# Results for crystals that contain lead: bulk modulus, volume per atom and elastic constant C11

Here we report calculated bulk modulus, volume per atom and elastic constant C11 for 7 crystals that contain lead. All values come from r2SCAN calculations run in VASP 6.6.1.

```
crystal,structure,bulk modulus (GPa),volume per atom (Å³),C11 (GPa)
PbSb2O6,P-31m,107.49,14.7,241.7
Pt3Pb,Cu3Au type,194.88,17.2,240.9
Si5Pb,P3m1,75.39,22.9,138.5
SiGe2Pb,P-4m2,58.35,26.0,113.6
BaAlPb,P-6m2,34.77,33.8,74.2
CdPb2Te3,P-3m1,45.66,32.5,68.4
KPbCl3,cubic perovskite,24.61,36.0,59.0
```

Crystals with a higher elastic constant C11 tend to have a smaller volume per atom, though not necessarily without exceptions. One departure concerns BaAlPb and CdPb2Te3. With 74.2 GPa, BaAlPb has a higher elastic constant C11 than CdPb2Te3 with 68.4 GPa, but its volume per atom is larger: 33.8 Å³ compared with 32.5 Å³. PbSb2O6 has the highest elastic constant C11 in the table, at 241.7 GPa, and KPbCl3 has the lowest elastic constant C11, at 59.0 GPa.